**Films with (110) faces and their calculated work function and density of states near the Fermi level**

The table below lists the work function and density of states near the Fermi level of 8 films with (110) faces. All values were calculated with WC in SIESTA. We did not relax the structures again. They had already been relaxed with PBE.

| crystal | crystal structure | film | work function (eV) | DOS within 0.2 eV of the Fermi level (states/eV per atom) |
|---|---|---|---|---|
| TiNbCN(110) | P4/mmm | 6.6 Å | 3.344 | 0.4 |
| HfReTe2S2(110) | Imm2 | 15.8 Å | 4.654 | 0.3 |
| CuPt3(110) | Pmmm | 9.0 Å | 5.699 | 1.3 |
| ScInCu2(110) | Heusler | 6.8 Å | 3.953 | 0.7 |
| FeCo(110) | CsCl type | 8.0 Å | 4.741 | 0.7 |
| TiN(110) | rock salt | 9.0 Å | 2.932 | 0.4 |
| WMo(110) | P4/mmm | 4.5 Å | 4.368 | 0.9 |
| Li2LuMg(110) | Heusler | 10.0 Å | 2.753 | 1.0 |

The density of states near the Fermi level does not follow the work function in any obvious way here. Of all entries, CuPt3(110) shows the largest work function, at 5.699 eV, while Li2LuMg(110) shows the smallest work function, at 2.753 eV.